**Crystals that contain silver: computed Fermi velocity, shear modulus, formation energy and product of resistivity and mean free path**

For 9 crystals that contain silver we compute the Fermi velocity, shear modulus, formation energy and product of resistivity and mean free path with PBEsol in the unnamed code. The table gives the values.

| crystal | mean Fermi velocity (×10⁵ m/s) | shear modulus (GPa) | formation energy (eV/atom) | resistivity × mean free path (×10⁻¹⁶ Ω m²) |
|---|---|---|---|---|
| AlAgPtRu (F-43m) | 3.341 | 55.8 | -0.146 | 7.925 |
| CuAg2Rh (P4/mmm) | 3.791 | 51.2 | 0.217 | 7.780 |
| TiCu2Ag (I-4m2) | 2.757 | 43.8 | 0.040 | 11.014 |
| ZrAlCuAg (P4mm) | 4.414 | 42.3 | -0.206 | 10.249 |
| Cu2AgRu (I-4m2) | 1.728 | 38.1 | 0.462 | 13.577 |
| InCuAg2 (P-6m2) | 10.538 | 27.5 | 0.124 | 10.944 |
| InCuAg (half-Heusler) | 11.786 | 14.7 | 0.113 | 7.809 |
| AlCuAg (half-Heusler) | 11.461 | 9.1 | 0.103 | 6.952 |
| InAgAu (half-Heusler) | 11.267 | 1.7 | -0.059 | 9.165 |

The Fermi velocity is highest for InCuAg, at 11.786 ×10⁵ m/s, and lowest for Cu2AgRu, at 1.728 ×10⁵ m/s. Crystals with a higher Fermi velocity mostly have a lower shear modulus.

A case that does not fit is the comparison of CuAg2Rh (Fermi velocity 3.791 ×10⁵ m/s, shear modulus 51.2 GPa) with Cu2AgRu (Fermi velocity 1.728 ×10⁵ m/s, shear modulus 38.1 GPa), where the higher Fermi velocity is accompanied by a higher shear modulus. InCuAg and InAgAu also depart from the tendency. InCuAg has the higher Fermi velocity of the two, at 11.786 ×10⁵ m/s against 11.267 ×10⁵ m/s, yet its shear modulus of 14.7 GPa is higher than the 1.7 GPa of InAgAu. For the 3 crystals that contain indium, the mean Fermi velocity is 11.197 ×10⁵ m/s, compared with 4.582 ×10⁵ m/s for the rest.